Table of density of states near the Fermi level, mean nearest-neighbour distance and density for crystals that contain ruthenium

Here are calculated density of states near the Fermi level, mean nearest-neighbour distance and density for 9 crystals that contain ruthenium. The calculations were done with HSEsol in the unnamed plane-wave code. I took the mean atomic mass straight from the formula, not from the calculations.

```
crystal             mean atomic mass (u)  DOS within 0.2 eV of the Fermi level (states/eV per atom)  mean nearest-neighbour distance (Å)  density (g/cm³)
TiRu2MoN4 (P3m1)                    50.2                                                      0.374                                2.017             8.62
Al3NiCuRu (P4mm)                    50.7                                                      0.268                                2.507             6.73
Al3NiCuRu (Amm2)                    50.7                                                      0.365                                2.428             6.57
AlRu (CsCl type)                    64.0                                                      0.611                                2.559             8.25
Ta2NbRuN4 (Pmm2)                    76.5                                                      0.235                                2.080            12.18
RuMo2 (I4/mmm)                      97.7                                                      0.831                                2.635            11.08
RuMo (Pmma)                         98.5                                                      0.838                                2.636            11.65
PtRu3 (Cu3Au type)                 124.6                                                      0.720                                2.665            15.46
Ta2Ru (I4/mmm)                     154.3                                                      0.584                                2.735            15.94
```

The largest mean nearest-neighbour distance in the table belongs to Ta2Ru (2.735 Å), the smallest to TiRu2MoN4 (2.017 Å). I see a general tendency for a higher mean atomic mass to go with a larger mean nearest-neighbour distance. One case against the trend: for Ta2NbRuN4 the mean atomic mass is 76.5 u and the mean nearest-neighbour distance is 2.080 Å, for Al3NiCuRu (P4mm) the mean atomic mass is 50.7 u and the mean nearest-neighbour distance is 2.507 Å. The higher mean atomic mass here comes with the smaller mean nearest-neighbour distance.

Not every crystal here is known to be makeable. Calculations like these don't answer that question, and some of the crystals exist only on paper.